### Results for crystals that contain titanium: maximum zone-centre phonon frequency without LO shift, shear modulus and longitudinal speed of sound

We computed maximum zone-centre phonon frequency without LO shift, shear modulus and longitudinal speed of sound with MACE-MPA-0 in MACE 0.3.16 for 12 crystals that contain titanium, and the table gives the results.

| crystal | structure | max. phonon at Γ, no LO shift (cm⁻¹) | shear modulus (GPa) | longitudinal speed of sound (km/s) |
|---|---|---|---|---|
| TiAlN2 | P3m1 | 707.7 | 70.2 | 8.5 |
| TiNb2CN2 | P-3m1 | 506.3 | 136.4 | 8.2 |
| BaTiAl2O6 | P4/mmm | 895.4 | 81.1 | 7.3 |
| TiAl6Co | P-6m2 | 430.2 | 51.3 | 7.2 |
| Ti7VC4 | R3m | 676.9 | 60.9 | 6.9 |
| Ti2Al5Ru | P4/mmm | 328.3 | 53.6 | 6.8 |
| TiIr3Ru3Mo | P4mm | 209.8 | 159.7 | 5.9 |
| TiTaSi2 | Immm | 378.0 | 65.3 | 5.7 |
| TiNbRu4 | F-43m | 313.1 | 46.3 | 5.5 |
| TiTa5Ru6 | P2/m | 251.7 | 92.0 | 5.2 |
| Ti2NiRh | P4/mmm | 261.0 | 32.0 | 5.1 |
| HfTi3Se8 | C2/m | 234.6 | 33.6 | 3.9 |

Of all entries, TiAlN2 has the highest longitudinal speed of sound, at 8.5 km/s, and HfTi3Se8 the lowest, at 3.9 km/s. As a rule, crystals with a higher longitudinal speed of sound here also have a higher maximum zone-centre phonon frequency without LO shift, though not every pair follows it. The tendency does not hold for TiIr3Ru3Mo compared with Ti2NiRh. Although the longitudinal speed of sound of TiIr3Ru3Mo is higher, at 5.9 km/s against 5.1 km/s, its maximum zone-centre phonon frequency without LO shift of 209.8 cm⁻¹ is lower than the 261.0 cm⁻¹ of Ti2NiRh. Although BaTiAl2O6 and TiAl6Co share nearly the same longitudinal speed of sound, 7.3 km/s and 7.2 km/s, their maximum zone-centre phonon frequencies without LO shift of 895.4 cm⁻¹ and 430.2 cm⁻¹ are clearly different. Among the crystals that contain aluminium, 4 in number, the mean longitudinal speed of sound is 7.5 km/s. For the other crystals it is 5.8 km/s.